The following table summarises lattice parameter c and lattice parameter b for 7 crystals of space group Pm. The values were computed in GPAW at the RPBE level.

| crystal | c (Å) | b (Å) |
|---|---|---|
| AlGa2BP4 | 6.5437 | 3.739 |
| ZrHfTi2Si4 | 6.8335 | 3.741 |
| ScAlGaBP4 | 7.0378 | 3.745 |
| Sc2AlBP4 | 7.4902 | 3.830 |
| Al4SbAs2P | 8.2663 | 4.128 |
| Al2GaInSb2As2 | 7.5426 | 4.342 |
| AlInSbAs | 7.6582 | 4.406 |

For Al4SbAs2P, a lattice parameter c of 8.2663 Å is obtained, the largest in the table. The smallest, 6.5437 Å, is obtained for AlGa2BP4. The lattice parameter c and the lattice parameter b tend to rise together, with a larger lattice parameter c usually accompanied by a larger lattice parameter b. An exception is seen for Al4SbAs2P and Al2GaInSb2As2: Al4SbAs2P has the larger lattice parameter c of the two (8.2663 Å against 7.5426 Å), yet its lattice parameter b is smaller (4.128 Å against 4.342 Å). If the table is divided, the 3 crystals that contain antimony give a mean lattice parameter c of 7.8224 Å, and the others give 6.9763 Å.